Distance to the site's neighbours and change in volume per atom of point defects in crystals that contain tin

The distance to the site's neighbours and change in volume per atom shown below for 10 point defects in crystals that contain tin were calculated with PBE, with every run done in VASP.

```
crystal    crystal structure                      defect  mean distance to neighbours (Å)  change in volume (%)
Mg2SiSnN4                I-4   O-doped, cell of 32 atoms                            1.717                 0.885
Si7SnC8                   Pm                     12.5% N                            1.924                -1.052
Ge2SnN4                   Cc  Sb-doped, cell of 28 atoms                            2.136                 2.760
Si5Sn3                    Pm                        5% B                            2.250                -2.959
SnO2                  rutile                     6.25% F                            2.271                 2.938
ZnSnAsP                 Pmm2                      25% Si                            2.507                -0.709
CdSnSbP                  R3m   S-doped, cell of 28 atoms                            2.686                 0.583
GeSnTeS                  R3m   N-doped, cell of 28 atoms                            2.803                -3.594
SnAs               rock salt   P-doped, cell of 32 atoms                            2.842                -0.679
Ir5Sn7                  I4mm                    4.76% Sb                            3.029                 0.133
```

Set against the change in volume per atom, the distance to the site's neighbours of these crystals shows no evident trend. The largest change in volume per atom in the table, 2.938 %, is found for SnO2 with 6.25% F. At the other end, N-doped GeSnTeS has the smallest change in volume per atom, -3.594 %.